**Young's modulus, bulk modulus, transverse speed of sound and formation energy of crystals of space group Cmmm**

Below are 13 crystals of space group Cmmm. Their Young's modulus, bulk modulus, transverse speed of sound and formation energy were calculated with PET-OMat-S. The program was UPET.

```
crystal    Young's modulus (GPa)  bulk modulus (GPa)  transverse speed of sound (km/s)  formation energy (eV/atom)
Y3HfN4                    321.67              180.29                             4.205                     −1.8270
ZrHf2TaN4                 308.19              270.95                             3.085                     −1.5972
LaPdPt4                   175.83              162.53                             2.108                     −0.7411
YNi2Pt3                   174.50              165.74                             2.223                     −0.6273
YAlIn2N4                  216.47              170.85                             3.515                     −0.5246
CaZn4Pd                    88.38               71.71                             2.321                     −0.4172
AlInFe4B4                 209.34              181.88                             3.399                     −0.2079
LaNiCu4                    99.61              104.29                             2.142                     −0.1949
CrPt5                     210.46              219.82                             2.040                     −0.1879
AlNiCu2                   113.04              142.26                             2.382                     −0.1732
VW3                       290.92              265.03                             2.618                     −0.0488
CoNi2Pt                   248.88              198.88                             2.764                     −0.0268
Ni3Ag2Ru5                 206.47              203.32                             2.665                      0.4500
```

Compare the formation energy with the bulk modulus. No clear pattern appears. Take the 3 crystals that contain nitrogen. Their formation energies average −1.3163 eV/atom. The remaining crystals average −0.2175 eV/atom.